## Results for crystals of space group Cm that contain sulfur: band gap and effective hole mass

For 10 crystals of space group Cm that contain sulfur, I calculated the band gap and effective hole mass with PBE as implemented in CP2K 2026.2. The results are collected in the following table. I took the geometries from a prior relaxation with PBE+D3(BJ). The mean atomic mass in the table is not a result of the calculations but follows directly from the chemical formula.

| crystal | mean atomic mass (u) | band gap (eV) | hole mass (mₑ) |
|---|---|---|---|
| ZrHfSe2S2 | 81.96 | 0.486 | 0.29 |
| HfSeS | 96.51 | 0.645 | 0.57 |
| WMoSe3S | 91.46 | 0.773 | 0.84 |
| PtSn2SeS5 | 74.64 | 0.800 | 0.43 |
| W2SeS3 | 90.47 | 0.885 | 0.67 |
| W2MoTeS5 | 83.50 | 0.843 | 0.79 |
| W4Se7S | 110.02 | 0.857 | 0.78 |
| W2Mo2Te3S5 | 91.89 | 1.034 | 1.14 |
| WMoSe2S2 | 83.64 | 0.789 | 0.75 |
| ZrHf3SeS7 | 77.51 | 0.636 | 0.31 |

Crystals with a larger effective hole mass tend to have a larger band gap as well, although the trend is not without exceptions. For WMoSe3S and W2SeS3, the trend is reversed: WMoSe3S has the larger effective hole mass of the two (0.84 mₑ and 0.67 mₑ), but the band gap of WMoSe3S (0.773 eV) is smaller than that of W2SeS3 (0.885 eV). The smallest band gap in this set is that of ZrHfSe2S2 (0.486 eV), and the largest is that of W2Mo2Te3S5 (1.034 eV). Of the crystals in the table, 3 contain hafnium. Their mean band gap is 0.589 eV, while that of the others is 0.854 eV.